**Table of change in volume per atom, density of states near the Fermi level and distance to the site's neighbours for niobium-doped crystals**

This table lists the change in volume per atom, density of states near the Fermi level and distance to the site's neighbours of 6 niobium-doped crystals, calculated with PBEsol in the unnamed code.

```
crystal,crystal structure,defect,change in volume (%),DOS within 0.4 eV of the Fermi level (states/eV per atom),mean distance to neighbours (Å)
ZrHfV4,F-43m,"Nb-doped, cell of 24 atoms",-0.813,1.7,3.00
UReB4,Cmmm,"Nb-doped, cell of 24 atoms",-2.059,0.6,2.74
TiSi2,P6_222,"Nb-doped, cell of 27 atoms",0.494,0.4,2.68
Mo3B2,P4/mbm,"Nb-doped, cell of 30 atoms",0.599,0.5,2.63
MoP,WC type,"Nb-doped, cell of 36 atoms",0.515,0.4,2.47
CoSi2,fluorite,"Nb-doped, cell of 24 atoms",2.783,0.4,2.35
```

There is a general tendency here: the distance to the site's neighbours is mostly smaller where the change in volume per atom is larger. Nb-doped ZrHfV4 and Nb-doped UReB4 go against the trend. With -0.813 % against -2.059 %, Nb-doped ZrHfV4 has the larger change in volume per atom, yet its distance to the site's neighbours of 3.00 Å is larger than the 2.74 Å of Nb-doped UReB4. The change in volume per atom ranges from -2.059 % for Nb-doped UReB4 up to 2.783 % for Nb-doped CoSi2.